### Crystals of space group Pm: minimum direct gap, mean nearest-neighbour distance and effective electron mass

Calculated minimum direct gap, mean nearest-neighbour distance and effective electron mass for 9 crystals of space group Pm. Method: vdW-DF-C09. Code: SIESTA.

| crystal | minimum direct gap (eV) | mean nearest-neighbour distance (Å) | electron mass (mₑ) |
|---|---|---|---|
| ScSb3Te5Se | 0.536 | 2.9041 | 0.222 |
| Sn4Se3S | 0.561 | 2.7606 | 0.136 |
| Ta3VS10 | 0.732 | 2.2286 | 0.939 |
| MgZn2CdO4 | 0.861 | 1.9872 | 0.179 |
| Ge4Se3S | 0.924 | 2.5690 | 0.199 |
| Ge5SnN8 | 1.204 | 1.8748 | 0.214 |
| HfGe5N8 | 1.384 | 1.8689 | 0.241 |
| TaSbO5 | 1.413 | 1.9388 | 0.479 |
| BaSrTi2O6 | 2.212 | 2.0836 | 0.618 |

For mean nearest-neighbour distance, ScSb3Te5Se is at the top with 2.9041 Å and HfGe5N8 at the bottom with 1.8689 Å. Minimum direct gap and mean nearest-neighbour distance tend to move in opposite directions here. There are exceptions. BaSrTi2O6 is an exception with respect to Ge5SnN8. Its minimum direct gap is larger (2.212 eV against 1.204 eV), but its mean nearest-neighbour distance is larger (2.0836 Å against 1.8748 Å).